# A table of Debye temperature, minimum direct gap, longitudinal speed of sound and Young's modulus for crystals of space group Pm-3m

We calculated the Debye temperature, minimum direct gap, longitudinal speed of sound and Young's modulus of 10 crystals of space group Pm-3m with PBEsol, using VASP 6.6.1, and collected the results in the table.

| crystal | elastic Debye temperature (K) | minimum direct gap (eV) | longitudinal speed of sound (km/s) | Young's modulus (GPa) |
|---|---|---|---|---|
| Ca3AsN | 486 | 0.62 | 6.48 | 129.93 |
| Ca3BiN | 368 | 0.31 | 5.03 | 117.84 |
| Sr3PN | 363 | 0.38 | 5.22 | 101.05 |
| Mg3BiH3 | 323 | 1.40 | 4.62 | 58.18 |
| Na3IO | 306 | 2.07 | 4.23 | 54.09 |
| K3SF | 300 | 2.44 | 4.62 | 39.59 |
| Na4BrCl3 | 280 | 4.74 | 4.22 | 36.62 |
| K3SeF | 267 | 2.28 | 4.11 | 39.16 |
| K3BrO | 256 | 0.90 | 3.98 | 34.68 |
| CsRb3H4 | 185 | 2.24 | 2.80 | 20.68 |

Start with the extremes: the longitudinal speed of sound is highest for Ca3AsN, at 6.48 km/s, and lowest for CsRb3H4, at 2.80 km/s. There is a clear tendency in the table. Crystals whose longitudinal speed of sound is higher usually have a Debye temperature that is higher. One pair that goes against it is Sr3PN (longitudinal speed of sound 5.22 km/s, Debye temperature 363 K) and Ca3BiN (longitudinal speed of sound 5.03 km/s, Debye temperature 368 K). Sr3PN has the higher longitudinal speed of sound, yet its Debye temperature is lower. Averaged over the 3 crystals that contain nitrogen, the longitudinal speed of sound is 5.58 km/s. The remaining crystals average 4.08 km/s.